Using PBE as implemented in VASP 6.6.1, we obtain the maximum atomic spin moment and mean nearest-neighbour distance of 11 crystals that contain cadmium, shown in the table.

| crystal | max. spin moment of an atom (μB) | mean nearest-neighbour distance (Å) |
|---|---|---|
| MnCdTe2 (I-42d) | 4.27 | 2.7747 |
| CdCo3O4 (P-4m2) | 2.49 | 1.9942 |
| EuCd2Sb2 (P-3m1) | 6.62 | 2.9981 |
| MnCdSe2 (P-3m1) | 4.30 | 2.7756 |
| CdNiO2 (R-3m) | 1.50 | 2.1973 |
| PrCdAu (P6_3/mmc) | 2.10 | 3.0088 |
| Cd3CoAgRu3 (P4mm) | 1.57 | 2.7017 |
| Sr2Cd5Co5 (P-6m2) | 1.63 | 2.6596 |
| V3Cd8Pd (P4/mmm) | 2.50 | 2.9801 |
| TmCd (CsCl type) | 1.29 | 3.2729 |
| Cd3CoAgAu3 (P4mm) | 1.51 | 2.8771 |

Of all crystals listed, EuCd2Sb2 shows the largest maximum atomic spin moment, at 6.62 μB, while TmCd shows the smallest, at 1.29 μB. No consistent trend links the maximum atomic spin moment to the mean nearest-neighbour distance among the crystals listed. CdCo3O4 and V3Cd8Pd have nearly the same maximum atomic spin moment (2.49 μB and 2.50 μB), but their mean nearest-neighbour distance differs clearly (1.9942 Å against 2.9801 Å).